Reading a table of formation energy and mean nearest-neighbour distance for crystals that contain zinc

We calculated the formation energy and mean nearest-neighbour distance of 13 crystals that contain zinc with PBE, running the calculations in the unnamed plane-wave code. The table gathers the results.

\begin{tabular}{lrrr}
\hline
crystal & structure & formation energy (eV/atom) & mean nearest-neighbour distance (Å) \\
\hline
Zn2SiGeN4 & Pc & -0.45 & 1.860 \\
MgZn3Sn2O8 & Pm & -1.65 & 1.978 \\
ZnGa2O4 & spinel & -1.75 & 2.004 \\
MgZnCd2O4 & Amm2 & -1.48 & 2.040 \\
Mg4Zn2CdO7 & C2/m & -2.00 & 2.093 \\
MgZnCd2SO3 & Pm & -1.24 & 2.114 \\
VMnZn & Ama2 & 0.10 & 2.318 \\
ZnSe & zinc blende & -0.71 & 2.482 \\
ZnHg4S5 & R3m & -0.26 & 2.515 \\
ZnCd3Te2Se2 & P3m1 & -0.51 & 2.677 \\
ZnTlCuSb2 & Pmmm & 0.16 & 2.776 \\
ZnCd3Hg2Te6 & P3m1 & -0.35 & 2.823 \\
Mg5Zn2Al & Amm2 & -0.02 & 2.959 \\
\hline
\end{tabular}

A crystal with a larger mean nearest-neighbour distance will, more often than not, also have a higher formation energy. Not every pair follows this rule. Mg4Zn2CdO7 has a larger mean nearest-neighbour distance than Zn2SiGeN4 (2.093 Å against 1.860 Å), yet its formation energy is lower: -2.00 eV/atom against -0.45 eV/atom. The same kind of deviation appears for ZnCd3Te2Se2 and VMnZn. Although ZnCd3Te2Se2 has the larger mean nearest-neighbour distance of the two (2.677 Å versus 2.318 Å), its formation energy is lower: -0.51 eV/atom for ZnCd3Te2Se2 and 0.10 eV/atom for VMnZn. Keep in mind that such calculations cannot show whether every one of these crystals can be made, and some are known only on paper.